Listed below are 15 crystals that contain nickel with their degree of spin polarisation near the Fermi level and density, as computed with PBEsol in VASP.

```
crystal       structure  degree of spin polarisation (%)  density (g/cm³)
LiNiO2             R-3m                             99.9             4.92
Ni3Au              R-3m                             75.3            12.52
Co2NiCu          P4/mmm                             75.2             9.37
Fe4Co3Ni           Cmmm                             72.4             8.68
CoNi               R-3m                             71.3             9.44
Ni3Ag2             R-3m                             68.8            10.00
CoNi2Cu            R-3m                             67.8             9.40
Fe5Co2NiPd2        Amm2                             63.3             9.32
FeNi3        Cu3Au type                             59.9             9.09
Co3Ni3Pt2          P4mm                             57.7            13.21
MnFeNi3Pd3         Pmm2                             37.2            10.04
FeNi5PdRe        P4/mmm                             34.4            11.51
Mn2Ni2N            Cmmm                             24.1             7.86
HfVNi6            P-6m2                             19.9            10.41
LaInNi2O6            R3                             14.6             7.25
```

The density is highest for Co3Ni3Pt2, at 13.21 g/cm³, and lowest for LiNiO2, at 4.92 g/cm³. No clear relation between the degree of spin polarisation near the Fermi level and the density is apparent in the table.